Formation energy and volume per atom of crystals that contain iron

Here we compare formation energy and volume per atom for 6 crystals that contain iron. The values come from calculations with GAM, run in VASP. One column is different. The mean atomic mass comes from the formula, not from the calculations.

| crystal | structure | formation energy (eV/atom) | volume per atom (Å³) | mean atomic mass (u) |
|---|---|---|---|---|
| AlFeO3 | R3c | -1.66 | 9.7 | 26 |
| Mn2FeP6C6 | P-31m | 0.69 | 16.3 | 28 |
| Sc2Al4FeGe2 | I4/mmm | -0.19 | 16.9 | 44 |
| Sc2Ga4FeGe2 | I4/mmm | -0.33 | 17.4 | 63 |
| Sc2Zn4FeGe2 | I4/mmm | -0.05 | 17.8 | 61 |
| Sc2FeGe2Sn4 | I4/mmm | 0.04 | 21.6 | 85 |

There is a tendency here. Crystals with a higher mean atomic mass mostly show a larger volume per atom too. Not every crystal fits. Sc2Ga4FeGe2 has a higher mean atomic mass than Sc2Zn4FeGe2 (63 u against 61 u), but a smaller volume per atom (17.4 Å³ against 17.8 Å³). At the top of the range is Sc2FeGe2Sn4, with the largest volume per atom: 21.6 Å³. At the bottom is AlFeO3, with 9.7 Å³.

Keep in mind one limit. These calculations cannot tell whether every crystal here can be made. Some of them exist only on paper.